### Screening of crystals that contain aluminium: density and volume per atom

Listed below are the density and volume per atom of 8 crystals that contain aluminium, as obtained from calculations at the PET-OMat-S level with UPET 0.3.1.

```
crystal      structure  density (g/cm³)  volume per atom (Å³)
AlGa2P3O12          C2             3.05                 13.64
Zn2Al2O5      P6_3/mmc             4.63                 10.55
ScAl2GaN4          R3m             4.89                  9.54
Ti3Nb3Al2C4       P3m1             5.47                 13.27
Ti3Nb3Al2C4      P-3m1             5.47                 13.26
Sc2AlGa3N6        P2/m             5.55                 10.23
Al3NiRh2         P-3m1             7.28                 13.13
Ta2AlCo           Pmmm            12.09                 15.38
```

Among the crystals in the table, Ta2AlCo has the largest volume per atom, at 15.38 Å³, and ScAl2GaN4 has the smallest volume per atom, at 9.54 Å³. No consistent tendency in the volume per atom can be read from the density for this set of crystals. Density equals the mean atomic mass over the volume per atom. If the mass is given in u and the volume in Å³, the quotient times 1.6605 yields g/cm³. Averaged over the 3 crystals that contain gallium, the volume per atom is 11.14 Å³. The remaining crystals average 13.12 Å³.